Results for crystals of space group Pmm2 that contain tin, transverse speed of sound, longitudinal speed of sound, volume per atom and Poisson's ratio

Here are calculated values for 7 crystals of space group Pmm2 that contain tin, covering transverse speed of sound, longitudinal speed of sound, volume per atom and Poisson's ratio, obtained with PET-OMat-S using UPET 0.3.1.

| crystal | transverse speed of sound (km/s) | longitudinal speed of sound (km/s) | volume per atom (Å³) | Poisson's ratio |
|---|---|---|---|---|
| In3Cu2Ag2Sn | 1.416 | 3.1 | 20.287 | 0.371 |
| CuPdSnBi | 1.526 | 3.3 | 21.414 | 0.369 |
| Cu5PdSn2 | 1.903 | 4.1 | 14.792 | 0.361 |
| Co3Cu2AgSn2 | 2.084 | 4.3 | 14.386 | 0.343 |
| Ni3Pd3Sn2 | 2.025 | 4.5 | 14.841 | 0.373 |
| ZnSnAsP | 2.653 | 4.6 | 24.715 | 0.255 |
| Co3Ni3Sn2 | 2.356 | 4.9 | 12.961 | 0.350 |

On the whole, a higher Poisson's ratio goes along with a lower transverse speed of sound in this set. The trend breaks for Ni3Pd3Sn2 relative to CuPdSnBi, where a higher Poisson's ratio (0.373 rather than 0.369) comes with a transverse speed of sound that is higher, namely 2.025 km/s rather than 1.526 km/s.